### Table of distance to the site's neighbours, change in volume per atom and maximum gap near the Fermi level for cadmium-doped crystals that contain nitrogen

Distance to the site's neighbours, change in volume per atom and maximum gap near the Fermi level of 9 cadmium-doped crystals that contain nitrogen, from PBEsol calculations in VASP 6.6.1.

| crystal | crystal structure | defect | mean distance to neighbours (Å) | change in volume (%) | max. gap near the Fermi level (eV) |
|---|---|---|---|---|---|
| Al2Ga3N5 | Cm | Cd-doped, cell of 30 atoms | 2.17 | 2.91 | 2.13 |
| AlN | zinc blende | Cd-doped, cell of 32 atoms | 2.17 | 2.73 | 2.99 |
| ScAl4InN6 | Cm | Cd-doped, cell of 36 atoms | 2.18 | 2.52 | 2.24 |
| AlGaIn2N4 | P3m1 | Cd-doped, cell of 32 atoms | 2.22 | 2.40 | 0.55 |
| Ga5In3N8 | P3m1 | Cd-doped, cell of 48 atoms | 2.22 | 1.48 | 0.22 |
| ScAlN2 | Cm | Cd-doped, +1.5% biaxial strain in the (10-10) plane, cell of 36 atoms | 2.26 | 1.40 | 2.58 |
| ScInN2 | R-3m | Cd-doped, cell of 28 atoms | 2.36 | 1.32 | 1.88 |
| LuSc3N4 | R-3m | Cd-doped, cell of 32 atoms | 2.37 | 1.13 | 0.28 |
| Y2Sc5InN8 | C222 | Cd-doped, cell of 32 atoms | 2.43 | 1.10 | 0.65 |

Of all entries, Cd-doped Al2Ga3N5 has the largest change in volume per atom and Cd-doped Y2Sc5InN8 the smallest change in volume per atom, with 2.91 % and 1.10 %. On the whole, the larger the distance to the site's neighbours, the smaller the change in volume per atom. 5 crystals contain aluminium. Their mean change in volume per atom is 2.39 %, that of the others 1.26 %.